### Table of mean nearest-neighbour distance and formation energy: crystals of space group Amm2

This table holds calculated mean nearest-neighbour distance and formation energy for 15 crystals of space group Amm2. The calculations were done in VASP at the r2SCAN level. These calculations say nothing about whether all of the crystals can be made, and several of them exist only on paper.

```
crystal     mean nearest-neighbour distance (Å)  formation energy (eV/atom)
TaVN2                                     2.111                     -1.3309
Al3BSb2As2                                2.379                     -0.1155
Ti3Nb2VN6                                 2.122                     -1.5694
RbNbO3                                    2.077                     -2.7517
Ti3NbSi8                                  2.492                     -0.5102
In3Cu2Sn                                  2.825                      0.0859
Ta3CS2                                    2.234                     -0.4554
TaW2MoP4                                  2.468                     -0.6377
Al4Sb3As                                  2.577                     -0.3185
NaLaZr2O6                                 2.135                     -3.4880
ZrNbAg2                                   2.735                      0.1663
K2TaNbO6                                  2.103                     -2.8893
TiTaNbN3                                  2.195                     -1.4265
CsK5S6                                    2.671                     -1.1162
HfWSi4                                    2.575                     -0.1576
```

- If one sorts the crystals by mean nearest-neighbour distance, the formation energy mostly increases along with it: a larger mean nearest-neighbour distance tends to come with a higher formation energy.
- Compare CsK5S6 with Al3BSb2As2. The mean nearest-neighbour distance of CsK5S6 is larger (2.671 Å against 2.379 Å), while its formation energy is lower (-1.1162 eV/atom against -0.1155 eV/atom), contrary to the tendency.
- Two crystals of nearly equal mean nearest-neighbour distance, TaVN2 at 2.111 Å and K2TaNbO6 at 2.103 Å, have a clearly different formation energy, namely -1.3309 eV/atom and -2.8893 eV/atom.
- The mean nearest-neighbour distance ranges from 2.077 Å for RbNbO3 to 2.825 Å for In3Cu2Sn.